### Results for point defects in crystals that contain oxygen: calculated change in volume per atom, gap between filled and empty levels, maximum atomic spin moment and distance to the site's neighbours

This table reports calculated change in volume per atom, gap between filled and empty levels, maximum atomic spin moment and distance to the site's neighbours for 11 point defects in crystals that contain oxygen. All values come from r2SCAN calculations performed in the unnamed plane-wave code.

| crystal | crystal structure | defect | change in volume (%) | gap between filled and empty levels (eV) | max. spin moment of an atom (μB) | mean distance to neighbours (Å) |
|---|---|---|---|---|---|---|
| HfSiO4 | I4_1/amd | Sb-doped, cell of 48 atoms | 2.955 | 0.81 | 0.1 | 1.935 |
| BiFeO3 | R3c | Rh-doped, cell of 40 atoms | -2.150 | 1.52 | 3.9 | 2.132 |
| YBi2BrO4 | P4/mmm | S-doped, cell of 32 atoms | -1.469 | 0.00 | 0.7 | 3.648 |
| ZrO2 | Pca2_1 | Ca-doped, cell of 24 atoms | 3.236 | 0.16 | 0.5 | 2.373 |
| K2Al2Sb2O7 | P-3m1 | Pb-doped, cell of 26 atoms | 1.647 | 0.60 | 0.2 | 2.088 |
| Bi2SiO5 | Cmc2_1 | Ti-doped, cell of 32 atoms | -0.091 | 0.83 | 0.7 | 2.188 |
| CaO2 | C2/c | 12.5% Y | 0.366 | 0.00 | 0.2 | 2.359 |
| Ta2O5 | Cmmm | N-doped, +1.5% biaxial strain in the (001) plane, cell of 28 atoms | 0.138 | 1.92 | 0.6 | 1.994 |
| Ba3V2O8 | R-3m | 3.12% P | 3.373 | 0.95 | 0.4 | 2.222 |
| In2O3 | R-3c | 6.25% Cu | -1.563 | 1.34 | 1.0 | 2.063 |
| ZrSiO4 | C2 | 25% Ga | 4.811 | 1.29 | 0.4 | 1.837 |

- Of all entries, ZrSiO4 with 25% Ga has the largest change in volume per atom and Rh-doped BiFeO3 the smallest change in volume per atom, at 4.811 % and -2.150 % respectively.
- On the whole, a larger change in volume per atom is accompanied by a smaller maximum atomic spin moment.
- One departure from the trend concerns Ca-doped ZrO2 and CaO2 with 12.5% Y. With 3.236 % against 0.366 %, Ca-doped ZrO2 has the larger change in volume per atom, but its maximum atomic spin moment (0.5 μB) is larger than that of CaO2 with 12.5% Y (0.2 μB).